### A computational survey of density and volume per atom in crystals that contain iron

The table lists the density and volume per atom of 9 crystals that contain iron, calculated at the revPBE level with the unnamed code. The mean atomic mass listed in the table is derived from the composition rather than from the calculations.

```
crystal,density (g/cm³),mean atomic mass (u),volume per atom (Å³)
FeCoB2 (Pmn2_1),7.1,34,8.0
FeNiB2 (Pmn2_1),7.0,34,8.0
Fe4Ni3PdB8 (Cm),7.4,37,8.3
Fe4NiPd3B8 (Cm),8.0,43,8.9
FePdB2 (Pmn2_1),8.3,46,9.2
Sc2Fe3Ru3C2 (P-4m2),7.7,58,12.7
FeIr3 (Cu3Au type),18.5,158,14.2
Lu2Fe3Si5 (Ibam),7.5,66,14.6
FeAu7 (Im-3m),16.7,179,17.8
```

A higher mean atomic mass is, for the most part, accompanied by a larger volume per atom. A counterexample is given by FeIr3 and Lu2Fe3Si5. With a mean atomic mass of 158 u, FeIr3 exceeds Lu2Fe3Si5 (66 u) in this respect, but its volume per atom, 14.2 Å³, is smaller than the 14.6 Å³ found for Lu2Fe3Si5. Averaged over the 5 crystals that contain boron, the volume per atom is 8.5 Å³. The other crystals average 14.8 Å³. These results do not show that every crystal considered can be synthesised. Several of the structures are hypothetical.